# The Fermi velocity, elastic constant C44, volume per atom and density of some elemental crystals

This table covers 11 elemental crystals. For each one it gives the Fermi velocity, elastic constant C44, volume per atom and density. We calculated these with rev-vdW-DF2, using CP2K 2026.2.

| crystal | structure | mean Fermi velocity (×10⁵ m/s) | C44 (GPa) | volume per atom (Å³) | density (g/cm³) |
|---|---|---|---|---|---|
| Li | bcc | 8.67 | 12 | 20.85 | 0.55 |
| Rb | bcc | 7.38 | 2 | 86.97 | 1.63 |
| Al | fcc | 15.24 | 29 | 16.58 | 2.70 |
| Cu | fcc | 10.88 | 79 | 11.93 | 8.85 |
| Mo | bcc | 8.00 | 100 | 15.73 | 10.13 |
| Ag | bcc | 13.91 | 62 | 17.62 | 10.17 |
| Tl | bcc | 11.69 | 12 | 30.51 | 11.12 |
| Pd | fcc | 2.88 | 73 | 15.15 | 11.67 |
| Hf | fcc | 4.57 | 69 | 22.19 | 13.36 |
| Au | fcc | 13.17 | 33 | 17.55 | 18.64 |
| Ir | fcc | 7.88 | 275 | 14.30 | 22.32 |

- In most cases, a higher elastic constant C44 goes with a smaller volume per atom. There may be exceptions.
- Hf does not fit the trend when compared with Al. It has the higher elastic constant C44 of the two (69 GPa and 29 GPa). However, its volume per atom is larger (22.19 Å³ and 16.58 Å³).
- In the table, the elastic constant C44 ranges from 2 GPa for Rb to 275 GPa for Ir. So Ir has the highest elastic constant C44 and Rb the lowest elastic constant C44.